### Lattice parameter a and shear modulus of crystals of the Cu3Au type

For 15 crystals of the Cu3Au type, the lattice parameter a and shear modulus were calculated at the PET-OMAD-S level using UPET 0.3.1. The results are collected in the following table.

\begin{tabular}{lrr}
\hline
crystal & a (Å) & shear modulus (GPa) \\
\hline
Sr3Ca & 5.80 & 7 \\
SrLa3 & 5.31 & 7 \\
Li3Ag & 4.03 & 11 \\
NaPb3 & 4.85 & 13 \\
BaBi3 & 5.06 & 20 \\
Ag3As & 4.08 & 28 \\
YIn3 & 4.56 & 30 \\
Cu3As & 3.70 & 34 \\
Ag3Pd & 4.00 & 41 \\
Cu3Pt & 3.67 & 60 \\
AgPt3 & 3.94 & 65 \\
VZn3 & 3.76 & 68 \\
Pt3Ir & 3.89 & 100 \\
LiPt3 & 3.82 & 102 \\
Rh3Ru & 3.77 & 188 \\
\hline
\end{tabular}

- The lattice parameter a and the shear modulus tend to run in opposite directions: where the lattice parameter a is larger, the shear modulus is usually lower.
- Compare Pt3Ir and Cu3As: the lattice parameter a is 3.89 Å for Pt3Ir and 3.70 Å for Cu3As, so Pt3Ir has the larger lattice parameter a. Its shear modulus, however, is higher: 100 GPa against 34 GPa.
- The tendency fails for LiPt3 and Cu3Pt too. Although the lattice parameter a of LiPt3, 3.82 Å, is larger than that of Cu3Pt, 3.67 Å, the shear modulus of LiPt3, 102 GPa, is higher than that of Cu3Pt, 60 GPa.
- VZn3 and Rh3Ru have nearly the same lattice parameter a, 3.76 Å and 3.77 Å, but clearly different shear moduli: 68 GPa and 188 GPa.